### Films with (010) faces that contain oxygen: calculated band gap and surface energy

The following table contains calculated values of the band gap and surface energy for 11 films with (010) faces that contain oxygen. The calculations were performed in the unnamed code with PBEsol.

```
crystal          crystal structure    film  band gap (eV)  surface energy (J/m²)
Na2PbO2(010)            P2_12_12_1  10.1 Å            2.2                   0.73
ZrTiPb2O6(010)                Amm2  16.0 Å            2.4                   0.80
In2Ag3BiO6(010)               C2/m  10.2 Å            1.6                   0.81
SrW2O6(010)                   C2/m  13.2 Å            1.4                   1.00
TiIrO4(010)                   Cmmm   9.7 Å            0.0                   1.01
AlIn2Cu3O6(010)               C2/m  14.2 Å            0.4                   1.09
TiGeO4(010)                   Cmmm   9.6 Å            0.8                   1.14
NbGaO4(010)                   P2/c  11.1 Å            2.7                   1.15
Cd5HgO6(010)                  C2/m  10.0 Å            0.0                   1.35
MgSc2GeO6(010)              P2_1/c   8.0 Å            3.0                   1.52
Al2SiGeO7(010)                  Cm  11.8 Å            2.9                   1.75
```

The values of band gap do not follow those of surface energy in any recognizable pattern here.